Bulk modulus and longitudinal speed of sound of crystals of the CsCl type

For 11 crystals of the CsCl type, bulk modulus and longitudinal speed of sound were calculated with CHGNet 0.3.0 using the chgnet package. The results are given below.

| crystal | bulk modulus (GPa) | longitudinal speed of sound (km/s) |
|---|---|---|
| AlIr | 224.03 | 4.8 |
| YHg | 59.64 | 2.8 |
| MgSc | 31.88 | 4.1 |
| HfCo | 139.85 | 3.6 |
| LuZn | 61.71 | 2.9 |
| AlCo | 170.14 | 6.3 |
| AlRh | 146.91 | 5.1 |
| VFe | 219.53 | 5.9 |
| HfRu | 206.44 | 4.1 |
| AlNi | 159.21 | 5.7 |
| ScAg | 63.45 | 3.4 |

The highest longitudinal speed of sound in the table belongs to AlCo (6.3 km/s), the lowest to YHg (2.8 km/s). In general, where the longitudinal speed of sound is higher, the bulk modulus is higher too.

The tendency does not hold for AlCo compared with AlIr. Although the longitudinal speed of sound of AlCo is higher (6.3 km/s against 4.8 km/s), its bulk modulus, 170.14 GPa, is lower than the 224.03 GPa of AlIr. The comparison of MgSc with ScAg gives a further deviation. Although the longitudinal speed of sound of MgSc is higher (4.1 km/s against 3.4 km/s), the bulk modulus of MgSc is lower (31.88 GPa against 63.45 GPa). Series with one element varied down a group: AlCo 6.3 km/s, AlRh 5.1 km/s, AlIr 4.8 km/s. The longitudinal speed of sound decreases at each step.